**Computed density of states near the Fermi level and formation energy for crystals of three elements**

For 17 crystals of three elements, we calculated the density of states near the Fermi level and formation energy with LDA, using ABINIT. The results are collected in the table below. Only the mean atomic mass is not a computed quantity here, as it is determined by the formula.

```
crystal                DOS within 0.2 eV of the Fermi level (states/eV per atom)  formation energy (eV/atom)  mean atomic mass (u)
InAuSb2 (P3m1)                                                              0.52                        0.11                   139
TaNbMo2 (P4/mmm)                                                            0.57                       -0.17                   116
InIrP (half-Heusler)                                                        0.50                       -0.01                   113
InNiSb (half-Heusler)                                                       0.36                       -0.19                    98
TaNbNi2 (P4/mmm)                                                            0.93                       -0.19                    98
InNiSn (half-Heusler)                                                       0.35                       -0.24                    97
Ta2MoN3 (P-6m2)                                                             0.38                       -1.31                    83
Cu5AgSn2 (Pm)                                                               0.26                        0.04                    83
NiPtSi2 (P4mm)                                                              0.25                       -0.56                    77
NiIrSi2 (P4mm)                                                              0.40                       -0.55                    77
Ta2VN3 (P-6m2)                                                              0.10                       -1.59                    76
Ti3PbB (Pm-3m)                                                              0.73                       -0.40                    72
HfWO4 (I-4m2)                                                               0.39                       -2.90                    71
VWN2 (P-6m2)                                                                0.45                       -1.17                    66
MgAgP (half-Heusler)                                                        0.05                       -0.21                    54
Zr2CO (R-3m)                                                                0.29                       -2.05                    53
Sc2CO (P-6m2)                                                               0.09                       -1.97                    29
```

The highest formation energy in the table belongs to InAuSb2 (0.11 eV/atom), and the lowest to HfWO4 (-2.90 eV/atom). The mean atomic mass and the formation energy broadly rise together: a higher mean atomic mass usually goes with a higher formation energy. Ta2MoN3 runs against this trend. Its mean atomic mass is higher than that of MgAgP (83 u against 54 u), yet its formation energy is lower (-1.31 eV/atom against -0.21 eV/atom). The mean atomic mass hardly distinguishes Ti3PbB from HfWO4, with 72 u and 71 u. Their formation energies, however, are -0.40 eV/atom and -2.90 eV/atom. The 3 crystals that contain oxygen have a mean formation energy of -2.31 eV/atom, the others one of -0.46 eV/atom.